Calculated density of states near the Fermi level and volume per atom for crystals of three elements

The table below lists the density of states near the Fermi level and volume per atom of 9 crystals of three elements, which I calculated with PBEsol in GPAW 26.7.0.

```
crystal            DOS within 0.2 eV of the Fermi level (states/eV per atom)  volume per atom (Å³)
Nb3Al2Mo3 (Pmm2)                                                         0.9                  15.9
ZrV2C (Cmcm)                                                             0.7                  12.5
TiNiSi (P-62m)                                                           0.6                  12.8
LiNi2Sn (Heusler)                                                        0.6                  13.0
Ni2CuSn (P-6m2)                                                          0.6                  14.8
CoPdGe2 (P2_1)                                                           0.5                  13.8
NbCoO4 (Cmmm)                                                            0.4                  10.1
MgTiSe3 (Cm)                                                             0.2                  22.0
NiIrGe2 (Pmn2_1)                                                         0.2                  14.4
```

The volume per atom ranges from 10.1 Å³ for NbCoO4 to 22.0 Å³ for MgTiSe3. Knowing the density of states near the Fermi level of a crystal in this set tells me little about its volume per atom.